**The effective hole mass and band gap of crystals that contain gallium**

For 9 crystals that contain gallium, the table shows the effective hole mass and band gap. These were obtained from LDA calculations in CP2K. Before these calculations, the structures were relaxed with PBEsol. Unlike the other columns, the mean atomic mass comes from the formula alone.

<table>
<tr><th>crystal</th><th>hole mass (mₑ)</th><th>mean atomic mass (u)</th><th>band gap (eV)</th></tr>
<tr><td>Al6GaN7 (R3m)</td><td>0.76</td><td>23.5</td><td>2.79</td></tr>
<tr><td>Al2Ga3InN6 (Cm)</td><td>0.60</td><td>38.5</td><td>1.79</td></tr>
<tr><td>Sc2Zn2GaInO8 (Cm)</td><td>1.91</td><td>38.1</td><td>1.71</td></tr>
<tr><td>AlGa2AsP2 (Cm)</td><td>0.20</td><td>50.5</td><td>1.41</td></tr>
<tr><td>Al4GaAs5 (R3m)</td><td>0.19</td><td>55.2</td><td>1.15</td></tr>
<tr><td>Zn2GaAgO4 (P2/m)</td><td>0.58</td><td>46.5</td><td>0.63</td></tr>
<tr><td>AlGa5As6 (Cm)</td><td>0.06</td><td>68.8</td><td>0.36</td></tr>
<tr><td>Ga5SbAs2P2 (Cm)</td><td>0.08</td><td>68.2</td><td>0.34</td></tr>
<tr><td>Sc5AlGaN7 (Cm)</td><td>0.47</td><td>30.0</td><td>0.31</td></tr>
</table>

The band gap ranges from 0.31 eV for Sc5AlGaN7 to 2.79 eV for Al6GaN7. Most crystals with a larger effective hole mass also have a larger band gap. The rule is not strict. Zn2GaAgO4 and AlGa2AsP2 go against this tendency. The effective hole mass of Zn2GaAgO4 is larger, 0.58 mₑ against 0.20 mₑ. Yet its band gap is smaller, 0.63 eV against 1.41 eV.

These results say nothing about whether each crystal can be made. Some have so far only been described on paper.